**Crystals that contain strontium: density and volume per atom**

For 11 crystals that contain strontium, the table gives the density and volume per atom as calculated with PBE using VASP 6.6.1. No calculation is needed for the mean atomic mass, which the formula fixes.

| crystal | density (g/cm³) | mean atomic mass (u) | volume per atom (Å³) |
|---|---|---|---|
| Sr2NbH4 (I4/mmm) | 3.6 | 38.88 | 17.7 |
| Sr4GeN4 (P-1) | 4.7 | 53.24 | 18.6 |
| SrW3 (I4/mmm) | 13.9 | 159.78 | 19.1 |
| SrPb2N2 (P-3m1) | 8.2 | 106.01 | 21.5 |
| SrZr2O3 (R-3m) | 3.7 | 53.01 | 23.9 |
| Sr2AlO (P-3m1) | 3.7 | 54.56 | 24.7 |
| Sr2Be2Te3 (P-6m2) | 3.8 | 82.29 | 36.0 |
| Sr3Mo (Pm-3n) | 4.1 | 89.70 | 36.3 |
| SrZn2Tl2 (Cmmm) | 5.6 | 125.43 | 37.2 |
| SrAgI3 (P4/mmm) | 4.7 | 115.24 | 40.9 |
| Sr3Cd (Cu3Au type) | 3.6 | 93.82 | 42.8 |

As a rule, the density is higher where the mean atomic mass is higher, with some exceptions. Sr3Cd has a higher mean atomic mass than Sr4GeN4 (93.82 u against 53.24 u). Its density, at 3.6 g/cm³, is nevertheless lower than the 4.7 g/cm³ of Sr4GeN4. Because density is the mean atomic mass divided by the volume per atom, the larger volume per atom of Sr3Cd decides the comparison. It is 42.8 Å³, against 18.6 Å³ for Sr4GeN4, so Sr3Cd is the less dense of the two in spite of its heavier atoms.

Calculations with PBE usually overestimate volumes slightly, so the densities come out slightly too low.